### Effective electron mass and mean nearest-neighbour distance of sheets that contain germanium

This data set lists the effective electron mass and mean nearest-neighbour distance of 17 sheets that contain germanium, all calculated with PBEsol in GPAW 26.7.0.

```
crystal,electron mass (mₑ),mean nearest-neighbour distance (Å)
ScGeBiS4,0.347,2.62
ScGe2SbSe5,0.296,2.73
GeSb2Te3Se,0.099,2.89
GeSb2Te3S,0.122,2.85
GeBiSbSe4,0.117,2.78
Ge2Sn2Se3S5,0.371,2.48
GeBiSbS4,0.154,2.68
Ge2Sn2Se5S3,0.363,2.51
GeSnBi4Te8,0.098,3.02
GeBiSbTe4,0.093,2.97
Ge5SnSe3O3,1.521,2.09
SiGe5P6,0.257,2.33
Ge4SeS7,0.274,2.41
GeSnSb4Te8,0.098,2.98
GeSnTe2,0.114,2.79
InGe2SbS5,0.221,2.62
GaGe2SbS5,0.891,2.58
```

Looking at the effective electron mass and the mean nearest-neighbour distance side by side, one tends to fall as the other rises. Not every pair follows the trend. GaGe2SbS5, whose effective electron mass is larger than that of SiGe5P6 (0.891 mₑ versus 0.257 mₑ), has a mean nearest-neighbour distance of 2.58 Å, which is larger than the 2.33 Å found for SiGe5P6. Another case is ScGe2SbSe5, whose effective electron mass of 0.296 mₑ is larger than the 0.221 mₑ of InGe2SbS5, while its mean nearest-neighbour distance, 2.73 Å, is larger than the 2.62 Å of InGe2SbS5. The effective electron mass ranges from 0.093 mₑ for GeBiSbTe4 to 1.521 mₑ for Ge5SnSe3O3.